Minimum direct gap, electron affinity and ionisation energy for a set of sheets that contain sulfur

We calculated minimum direct gap, electron affinity and ionisation energy for 13 sheets that contain sulfur. The method was PBE+rVV10L, and the program was VASP. Before these calculations, the structures had been relaxed with PBE+D3(BJ).

```
crystal	form	minimum direct gap (eV)	electron affinity (eV)	ionisation energy (eV)
Ti2SeS3	single layer	0.45	5.9	6.3
Hf2Se3S	3 layers	0.46	5.1	5.6
Sn3Se4S2	2 layers	0.75	5.3	6.0
BiSbS3	2 layers	0.80	5.0	5.8
ZrHfS4	2 layers	1.02	5.3	6.4
WS3	3 layers	1.05	4.8	5.8
ZrHf2S6	2 layers	1.16	5.3	6.4
HfSeS	single layer	1.60	5.0	5.7
ZrS2	single layer	1.68	5.3	6.4
PtSeS	single layer	1.69	4.4	5.9
WMoS4	single layer	1.80	4.0	5.8
GaS	2 layers	2.14	3.9	6.0
Al2SeS	single layer	2.68	4.0	6.0
```

Where the minimum direct gap is larger, the electron affinity is usually smaller. One exception involves ZrS2 and BiSbS3. Of the two, ZrS2 has the larger minimum direct gap, 1.68 eV to 0.80 eV. Its electron affinity, at 5.3 eV, is larger than the 5.0 eV of BiSbS3. Of all entries, Al2SeS has the largest minimum direct gap (2.68 eV). Ti2SeS3 has the smallest (0.45 eV).